### Table: formation energy, band gap and lattice parameter a for crystals of space group I-42m that contain tin

For 10 crystals of space group I-42m that contain tin, the formation energy, band gap and lattice parameter a were computed with PBE in the unnamed code. The table shows them. The calculations do not establish that all of these crystals can be made. A few of them exist only on paper.

| crystal | formation energy (eV/atom) | band gap (eV) | a (Å) |
|---|---|---|---|
| ZrHf2SnSe8 | -0.8836 | 0.442 | 6.543 |
| ZrHf2SnS8 | -1.0982 | 0.948 | 6.213 |
| HfSn3S8 | -0.4794 | 0.000 | 6.146 |
| SrSn2PbO6 | -1.7696 | 1.391 | 5.750 |
| Si3Ge4Sn | 0.0565 | 0.384 | 5.747 |
| SrTi2SnO6 | -2.6663 | 1.311 | 5.549 |
| Zr2HfSnO8 | -2.9200 | 3.633 | 5.123 |
| ZrHf2SnO8 | -2.9234 | 3.623 | 5.113 |
| ZrSn3O8 | -1.9449 | 1.705 | 5.100 |
| HfSn3O8 | -1.9541 | 1.623 | 5.095 |

The lattice parameter a is largest for ZrHf2SnSe8 (6.543 Å) and smallest for HfSn3O8 (5.095 Å). As a tendency, a larger band gap goes with a smaller lattice parameter a. Compare Zr2HfSnO8 with HfSn3O8: band gap 3.633 eV against 1.623 eV, lattice parameter a 5.123 Å against 5.095 Å. The band gap of Zr2HfSnO8 is larger, and still its lattice parameter a is larger. Down one group, with the rest of the formula fixed, the lattice parameter a rises at each step: ZrHf2SnO8 5.113 Å, ZrHf2SnS8 6.213 Å, ZrHf2SnSe8 6.543 Å. For the 6 crystals that contain oxygen, the lattice parameter a averages 5.288 Å. The remaining crystals average 6.162 Å.